# Maximum atomic spin moments of crystals that contain copper

Below are maximum atomic spin moments of 10 crystals that contain copper. None of the values is measured. They were computed in the unnamed code with r2SCAN. The structures were relaxed beforehand with PBE. Mean atomic mass comes from the chemical formula, not from the calculations.

| crystal | max. spin moment of an atom (μB) | mean atomic mass (u) |
|---|---|---|
| FeCuRh2F12 (P-1) | 4.0 | 35 |
| FeCuTeO (P3m1) | 3.3 | 66 |
| Co3Cu3Sn2 (R-3m) | 1.8 | 76 |
| GaInCuO4 (R3m) | 0.7 | 45 |
| Co3Cu5 (P-6m2) | 1.9 | 62 |
| NiCuF4 (Cmmm) | 1.7 | 33 |
| CeCu2Ge2 (I4/mmm) | 0.9 | 82 |
| Ba2CuI2Cl4 (I4/mmm) | 0.6 | 82 |
| Ti2GaCuO6 (P4/mmm) | 0.2 | 32 |
| Mg2ZnCuO4 (Amm2) | 0.6 | 30 |

The largest maximum atomic spin moment belongs to FeCuRh2F12, at 4.0 μB. The smallest belongs to Ti2GaCuO6, at 0.2 μB. Knowing the maximum atomic spin moment of a crystal here says little about its mean atomic mass.

Whether each crystal can be made is not shown here. Some are purely hypothetical.